We report the band gaps of 8 crystals of space group P6_3/mmc, calculated at the PBEsol level with VASP 6.6.1. Unlike the other columns, the mean atomic mass is determined by the formula and not by calculation.

```
crystal,band gap (eV),mean atomic mass (u)
Se,0.00,79.0
Ru,0.00,101.1
Zn,0.00,65.4
Bi,0.00,209.0
KI,3.76,83.0
KBr,4.20,59.5
KCl,4.76,37.3
KF,5.41,29.0
```

The band gap declines consistently through KF 5.41 eV, KCl 4.76 eV, KBr 4.20 eV, KI 3.76 eV, a sequence in which only one element changes, down a single group. The band gap and the mean atomic mass broadly move in opposite directions: where the former is larger, the latter is usually lower. KI and Zn run counter to this tendency. The band gap of KI (3.76 eV) exceeds that of Zn (0.00 eV), whereas the mean atomic mass of KI (83.0 u) is higher than that of Zn (65.4 u). The band gaps reported here, being obtained with PBEsol, are likely to be smaller than measured ones.